For this exercise we computed the substitution energy and maximum gap near the Fermi level of 16 bismuth-doped crystals with r2SCAN, using the unnamed code, and collected the results in the following table.

| crystal | crystal structure | defect | substitution energy (eV) | max. gap near the Fermi level (eV) |
|---|---|---|---|---|
| Ga2Se3 | Cc | Bi-doped, cell of 50 atoms | 2.094 | 1.095 |
| ZnTe | wurtzite | Bi-doped, cell of 36 atoms | 2.787 | 1.334 |
| ZrO2 | rutile | Bi-doped, cell of 24 atoms | 8.540 | 2.503 |
| HgZnTe2 | I-42d | Bi-doped, cell of 32 atoms | 1.581 | 0.313 |
| BaAu2SnS4 | C222_1 | Bi-doped, cell of 32 atoms | 1.399 | 1.109 |
| MgSiO3 | C2/c | Bi-doped, cell of 40 atoms | 8.010 | 3.225 |
| Ag3SeNO3 | R3c | Bi-doped, cell of 32 atoms | 1.362 | 0.530 |
| Ag2O3 | Fdd2 | Bi-doped, cell of 30 atoms | −2.476 | 0.376 |
| SrSnB2O6 | R-3 | Bi-doped, cell of 40 atoms | 3.189 | 2.998 |
| Mg2ZnO3 | P-3m1 | Bi-doped, cell of 48 atoms | 8.939 | 2.240 |
| SrHfO3 | I4/mcm | Bi-doped, cell of 40 atoms | 6.911 | 3.162 |
| MgPbTeSe | R3m | Bi-doped, cell of 28 atoms | 1.591 | 0.770 |
| RbGaSbH | P3m1 | Bi-doped, cell of 36 atoms | 0.350 | 0.916 |
| SiGe | P-6m2 | Bi-doped, +0.8% biaxial strain in the (0001) plane, cell of 36 atoms | 1.579 | 0.245 |
| LiNbO3 | R3c | Bi-doped, cell of 40 atoms | 7.494 | 2.480 |
| SiGe4 | I-4m2 | Bi-doped, cell of 30 atoms | 1.460 | 0.429 |

Of all the crystals here, Bi-doped MgSiO3 has the largest maximum gap near the Fermi level (3.225 eV), while Bi-doped SiGe has the smallest (0.245 eV). On the whole, the substitution energy rises along with the maximum gap near the Fermi level: where the maximum gap near the Fermi level is larger, the substitution energy is usually higher too. Contrary to this tendency, Bi-doped RbGaSbH has a larger maximum gap near the Fermi level than Bi-doped HgZnTe2 (0.916 eV against 0.313 eV), while its substitution energy is lower (0.350 eV against 1.581 eV). A further exception is Bi-doped SrHfO3. Its maximum gap near the Fermi level of 3.162 eV is larger than that of Bi-doped Mg2ZnO3, which has 2.240 eV, but its substitution energy is lower, at 6.911 eV compared with 8.939 eV.